The Poisson's ratio, longitudinal speed of sound, density of states near the Fermi level and elastic constant C44 of some elemental crystals

We calculated the Poisson's ratio, longitudinal speed of sound, density of states near the Fermi level and elastic constant C44 of 6 elemental crystals with vdW-DF-cx. The calculations were run in VASP 6.6.1. The results are in the table.

\begin{tabular}{lrrrrr}
\hline
crystal & structure & Poisson's ratio & longitudinal speed of sound (km/s) & DOS within 0.2 eV of the Fermi level (states/eV per atom) & C44 (GPa) \\
\hline
Pt & fcc & 0.3954 & 4.152 & 1.8 & 75.49 \\
Sn & diamond & 0.2827 & 3.512 & 0.1 & 26.68 \\
Pd & fcc & 0.3816 & 4.729 & 2.2 & 74.94 \\
Co & fcc & 0.2918 & 6.375 & 1.2 & 159.91 \\
Ge & diamond & 0.2254 & 4.863 & 0.0 & 52.55 \\
Ir & fcc & 0.2420 & 5.583 & 0.9 & 280.27 \\
\hline
\end{tabular}

The highest elastic constant C44 belongs to Ir, with 280.27 GPa. The lowest elastic constant C44 belongs to Sn, with 26.68 GPa. There is a trend in the table. Crystals with a higher elastic constant C44 tend to have a higher longitudinal speed of sound. Pt does not fit the trend when compared with Ge. It has the higher elastic constant C44 of the two (75.49 GPa and 52.55 GPa). However, its longitudinal speed of sound is lower (4.152 km/s and 4.863 km/s).